# Crystals that contain palladium: mean nearest-neighbour distance, density of states near the Fermi level and elastic constant C11

For 8 crystals that contain palladium, the mean nearest-neighbour distance, density of states near the Fermi level and elastic constant C11 given here were computed with HSE06, using the unnamed code.

| crystal | structure | mean nearest-neighbour distance (Å) | DOS within 0.2 eV of the Fermi level (states/eV per atom) | C11 (GPa) |
|---|---|---|---|---|
| PdPb | NiAs type | 2.80 | 0.4 | 105.44 |
| CdPd | CsCl type | 2.82 | 0.3 | 109.64 |
| Y3Zn2Pd | P4/mmm | 3.06 | 0.5 | 113.48 |
| Pd3Se2 | R32 | 2.53 | 0.3 | 145.31 |
| GaPd | CsCl type | 2.67 | 0.3 | 170.58 |
| GaPd5P | P4/mmm | 2.50 | 0.1 | 255.04 |
| PdIrO2 | R-3m | 2.00 | 0.1 | 293.16 |
| Ta3Pd | Pm-3n | 2.66 | 0.7 | 435.37 |

The highest elastic constant C11 in the set belongs to Ta3Pd (435.37 GPa), and the lowest belongs to PdPb (105.44 GPa). Sorting the table by mean nearest-neighbour distance shows the elastic constant C11 changing in the opposite direction in most cases, if not in all. Among the crystals that break the pattern are Y3Zn2Pd and PdPb, where a larger mean nearest-neighbour distance for Y3Zn2Pd (3.06 Å against 2.80 Å) goes with a higher elastic constant C11 (113.48 GPa against 105.44 GPa).